# Calculated distance to the site's neighbours, change in volume per atom and maximum gap near the Fermi level of aluminium-doped crystals that contain germanium

The table lists the distance to the site's neighbours, change in volume per atom and maximum gap near the Fermi level of 8 aluminium-doped crystals that contain germanium. All values were calculated with r2SCAN in VASP.

| crystal | crystal structure | defect | mean distance to neighbours (Å) | change in volume (%) | max. gap near the Fermi level (eV) |
|---|---|---|---|---|---|
| Si5Ge | Cmc2_1 | Al-doped, cell of 36 atoms | 2.463 | 0.34 | 0.296 |
| SiGe3 | R3m | Al-doped, cell of 28 atoms | 2.452 | 0.38 | 0.540 |
| Si7Ge6C | R3 | Al-doped, cell of 28 atoms | 2.426 | 0.67 | 0.646 |
| Ge2SnN4 | P2_1/m | Al-doped, cell of 28 atoms | 1.863 | 0.32 | 1.380 |
| TiSi2GeO8 | Pm | Al-doped, cell of 48 atoms | 1.883 | -0.20 | 1.873 |
| GeC | P3m1 | Al-doped, cell of 30 atoms | 2.001 | 0.15 | 2.102 |
| ZnGeO3 | R3c | Al-doped, cell of 40 atoms | 1.901 | 1.33 | 2.151 |
| Si2GeSnO8 | P1 | Al-doped, cell of 24 atoms | 1.738 | 3.01 | 3.468 |

Where the maximum gap near the Fermi level is larger, the distance to the site's neighbours is mostly smaller. Compare Al-doped GeC with Al-doped Ge2SnN4. Al-doped GeC has the larger maximum gap near the Fermi level of the two, 2.102 eV against 1.380 eV. Its distance to the site's neighbours is still larger, 2.001 Å against 1.863 Å. This pair is an exception.